**Crystals of space group P6mm, calculated densities**

The densities of 8 crystals of space group P6mm were calculated with PBE in VASP and are listed below. The column of mean atomic mass is derived from the formula alone.

| crystal | density (g/cm³) | mean atomic mass (u) |
|---|---|---|
| LiH5 | 0.5 | 2.00 |
| AlB3P4 | 2.8 | 22.91 |
| Sc2GaN3 | 4.3 | 33.61 |
| ZnBe4Te | 4.1 | 38.17 |
| ZrNbGe2 | 5.7 | 82.35 |
| SnSe2 | 5.8 | 92.22 |
| Si2Bi2Se | 6.6 | 110.62 |
| BaHf3O2 | 10.9 | 117.47 |

Crystals with a higher mean atomic mass mostly have a higher density as well. This does not hold for ZnBe4Te and Sc2GaN3. The mean atomic mass of ZnBe4Te, 38.17 u, exceeds the 33.61 u of Sc2GaN3, but the density of ZnBe4Te is lower: 4.1 g/cm³ against 4.3 g/cm³. Volume per atom: 15.5 Å³ for ZnBe4Te, 12.9 Å³ for Sc2GaN3. Since density equals mean atomic mass over volume per atom, the larger volume of ZnBe4Te makes it less dense than Sc2GaN3 despite its heavier atoms. The highest density belongs to BaHf3O2, at 10.9 g/cm³. The lowest belongs to LiH5, at 0.5 g/cm³.